## Computed minimum direct gaps for a set of crystals that contain selenium

This section reports the minimum direct gaps of 12 crystals that contain selenium. The values were calculated with VASP, using r2SCAN. All structures were relaxed beforehand with PBE, and these geometries were kept for the present calculations. No calculation is involved in the mean atomic mass, which is determined by the formula.

```
crystal      structure  mean atomic mass (u)  minimum direct gap (eV)
GeSnTeSe            P1                 99.48                     0.31
SrSnSe3           Pnma                 88.65                     0.58
Pb5Se3S2          R-3m                133.70                     0.73
Pb5SeS4           R-3m                124.32                     0.74
Cd2SeS            C2/m                 83.96                     0.78
GaTlTeSe          Fmmm                120.17                     0.79
ScSb3Te3Se3         Cm                102.99                     1.00
RuTeSe          Pmn2_1                102.55                     1.08
MnSe         NiAs type                 66.95                     1.54
Zn6SeS5           P3m1                 52.63                     2.03
RbBiP2Se6         P2_1                 83.02                     2.22
Mg6SeS5           P3m1                 32.09                     3.35
```

The minimum direct gaps range from 0.31 eV for GeSnTeSe to 3.35 eV for Mg6SeS5. An inverse relation between minimum direct gap and mean atomic mass is observed: a larger minimum direct gap mostly goes with a lower mean atomic mass. This does not hold for GaTlTeSe compared with SrSnSe3. With a larger minimum direct gap, 0.79 eV versus 0.58 eV, GaTlTeSe nonetheless has a higher mean atomic mass, 120.17 u versus 88.65 u.